Calculated volume per atom, effective electron mass and formation energy of crystals of space group Pm

The following table holds calculated values. It gives the volume per atom, effective electron mass and formation energy for 10 crystals of space group Pm. The calculations used LDA in VASP. The formula of each crystal gives its mean atomic mass. No calculation is involved in that value.

```json
[
  {"crystal": "TiSi8SnC10", "volume per atom (Å³)": 10.92, "mean atomic mass (u)": 25.57, "electron mass (mₑ)": 0.45, "formation energy (eV/atom)": -0.076},
  {"crystal": "HfGe3Sn4N8", "volume per atom (Å³)": 14.11, "mean atomic mass (u)": 61.45, "electron mass (mₑ)": 0.45, "formation energy (eV/atom)": -0.404},
  {"crystal": "Zn8Cd2Te3Se4S3", "volume per atom (Å³)": 23.27, "mean atomic mass (u)": 77.14, "electron mass (mₑ)": 0.09, "formation energy (eV/atom)": -0.579},
  {"crystal": "Zn5Cd3S8", "volume per atom (Å³)": 20.56, "mean atomic mass (u)": 57.54, "electron mass (mₑ)": 0.15, "formation energy (eV/atom)": -0.790},
  {"crystal": "MgZnCd4S6", "volume per atom (Å³)": 22.70, "mean atomic mass (u)": 60.97, "electron mass (mₑ)": 0.15, "formation energy (eV/atom)": -0.842},
  {"crystal": "Nb3AlGa2N8", "volume per atom (Å³)": 13.92, "mean atomic mass (u)": 39.80, "electron mass (mₑ)": 0.89, "formation energy (eV/atom)": -0.948},
  {"crystal": "Hf3Ge3N8", "volume per atom (Å³)": 13.84, "mean atomic mass (u)": 61.82, "electron mass (mₑ)": 0.33, "formation energy (eV/atom)": -0.990},
  {"crystal": "Y2ScGaN4", "volume per atom (Å³)": 14.56, "mean atomic mass (u)": 43.56, "electron mass (mₑ)": 0.42, "formation energy (eV/atom)": -1.519},
  {"crystal": "BaCaSn2O6", "volume per atom (Å³)": 13.36, "mean atomic mass (u)": 51.08, "electron mass (mₑ)": 0.21, "formation energy (eV/atom)": -2.545},
  {"crystal": "Hf2WMoO10", "volume per atom (Å³)": 12.38, "mean atomic mass (u)": 56.91, "electron mass (mₑ)": 0.87, "formation energy (eV/atom)": -2.921}
]
```

The table shows a tendency. The effective electron mass mostly falls as the volume per atom grows. HfGe3Sn4N8 and BaCaSn2O6 go against this tendency. The volume per atom of HfGe3Sn4N8 is larger, at 14.11 Å³ against 13.36 Å³. Yet its effective electron mass is larger, at 0.45 mₑ against 0.21 mₑ. Of the crystals in the table, 3 contain cadmium. For these, the effective electron mass averages 0.13 mₑ. For the rest, it averages 0.52 mₑ.